The table below lists the density of states near the Fermi level and work function of 9 films with (111) faces, as calculated with PBE in SIESTA. These calculations start from structures relaxed in a preceding step with PBEsol.

```
crystal       crystal structure    film  DOS within 0.2 eV of the Fermi level (states/eV per atom)  work function (eV)
CoSi2(111)             fluorite  18.4 Å                                                       0.48                 5.0
Pd(111)                     fcc   4.5 Å                                                       2.36                 5.2
Ni3Cu(111)           Cu3Au type   4.0 Å                                                       1.40                 5.0
Ti2Ni(111)         antifluorite   6.7 Å                                                       1.94                 2.3
Rb2WCl6(111)              Fm-3m  11.4 Å                                                       1.25                 3.7
AlPt3(111)           Cu3Au type   4.5 Å                                                       0.92                 5.2
InAg3(111)           Cu3Au type   9.6 Å                                                       0.39                 4.3
AuPd3(111)           Cu3Au type   4.5 Å                                                       1.59                 5.3
TiPd3(111)           Cu3Au type   8.9 Å                                                       0.42                 4.8
```

Among all entries, AuPd3(111) shows the largest work function and Ti2Ni(111) the smallest work function, with values of 5.3 eV and 2.3 eV respectively. The values for work function and density of states near the Fermi level appear unrelated in this table. The 3 crystals that contain palladium have a mean work function of 5.1 eV, while the remaining crystals average 4.2 eV.